This table collects calculated transverse speed of sound, mean nearest-neighbour distance and elastic constant C11 for 20 crystals of space group P3m1 that contain tin, obtained with PET-MAD-S 1.6 in UPET.

| crystal | transverse speed of sound (km/s) | mean nearest-neighbour distance (Å) | C11 (GPa) |
|---|---|---|---|
| Si4SnC5 | 5.950 | 1.90 | 417.3 |
| MgSnN2 | 3.569 | 2.05 | 227.1 |
| SnPbC2 | 2.929 | 2.22 | 201.7 |
| Si11Sn | 4.227 | 2.38 | 150.2 |
| InAuPd2Sn | 1.617 | 2.70 | 147.4 |
| Si4GeSn | 3.378 | 2.41 | 132.9 |
| La2Au2GeSn | 1.807 | 2.87 | 124.3 |
| CuAuPdSn2 | 1.336 | 2.69 | 122.6 |
| CuAuSnSb | 1.713 | 2.70 | 122.2 |
| CuPdSnSb | 1.907 | 2.68 | 120.1 |
| Si5GeSn2 | 2.983 | 2.45 | 111.7 |
| Si4Ge5Sn3 | 2.767 | 2.48 | 110.9 |
| SiSn | 2.627 | 2.57 | 104.7 |
| MgSnPbSe3 | 2.068 | 2.91 | 82.4 |
| CdSnPbSe3 | 1.726 | 2.95 | 78.3 |
| Ge8Sn4Te8SeS3 | 1.891 | 2.79 | 76.0 |
| GeSn2Te2Se | 1.744 | 2.91 | 66.9 |
| GeSnPb2 | 1.482 | 2.80 | 63.0 |
| GeSn2Pb3 | 1.481 | 2.81 | 62.2 |
| K2Sn2SbP | 2.101 | 2.99 | 52.9 |

The mean nearest-neighbour distance and the elastic constant C11 tend to move in opposite directions: a larger mean nearest-neighbour distance usually goes with a lower elastic constant C11. La2Au2GeSn and SiSn break the pattern. The mean nearest-neighbour distance is 2.87 Å for La2Au2GeSn and 2.57 Å for SiSn, yet the elastic constant C11 of La2Au2GeSn, 124.3 GPa, is higher than the 104.7 GPa of SiSn. The highest elastic constant C11 belongs to Si4SnC5, at 417.3 GPa, while K2Sn2SbP has the lowest, at 52.9 GPa.